### Crystals of space group P1: formation energy, volume per atom and band gap

Listed here are 14 crystals of space group P1 with their formation energy, volume per atom and band gap, all calculated at the r2SCAN level using VASP.

```
crystal,formation energy (eV/atom),volume per atom (Å³),band gap (eV)
RbK3Sn2I12,-1.16,43.20,1.125
Cs4Te3Se3,-0.99,42.22,1.001
Zn2SnPbSb2As2,-0.09,29.07,0.000
AlGa3Te2Se2S2,-0.74,27.44,2.210
ZnCuAgSnSe4,-0.45,24.67,0.190
Mg7Zn2CdSe4S6,-1.35,23.51,2.764
NaAg3Ge2S6,-0.47,22.87,1.358
GaAlAs2,-0.54,22.82,1.459
Zr3Hf3O2,-1.53,17.49,0.000
Nb2AsP,-0.94,16.74,0.000
AlGaAsN,-0.42,16.41,0.000
La2B4BrClO8,-2.96,13.82,4.550
Zr2Zn4SiGeN8,-0.87,12.21,2.743
Co2NiPdSi4,-0.37,11.52,0.000
```

- The largest volume per atom belongs to RbK3Sn2I12 (43.20 Å³), the smallest volume per atom to Co2NiPdSi4 (11.52 Å³).
- Knowing the volume per atom of a crystal here says little about its formation energy.
- The mean volume per atom is 32.31 Å³ for the 3 crystals that contain tin and 20.64 Å³ for the others.